Calculated formation energy and Poisson's ratio for crystals that contain ruthenium

For 7 crystals that contain ruthenium, the formation energy and Poisson's ratio were calculated with PET-OMAD-S. The calculations were done in UPET. The table shows the results.

| crystal | structure | formation energy (eV/atom) | Poisson's ratio |
|---|---|---|---|
| RhRu3 | Cu3Au type | 0.10 | 0.22 |
| Al5Ru | Pmmm | -0.23 | 0.30 |
| AlRu4Ge3 | Im-3m | -0.44 | 0.31 |
| RuSb2 | Pnnm | -0.25 | 0.24 |
| RuC2 | Pmmn | 0.51 | 0.27 |
| RuTeSe | Pmn2_1 | -0.36 | 0.28 |
| LaRu3SiGe | P6_3/mmc | -0.52 | 0.31 |

Of all crystals in the table, RuC2 has the highest formation energy, at 0.51 eV/atom. LaRu3SiGe has the lowest formation energy, at -0.52 eV/atom. In most cases, a higher formation energy goes with a lower Poisson's ratio. The trend does not hold for Al5Ru and RuSb2. Al5Ru has a formation energy of -0.23 eV/atom, while RuSb2 has -0.25 eV/atom. However, Al5Ru has a Poisson's ratio of 0.30, which is higher than the 0.24 of RuSb2.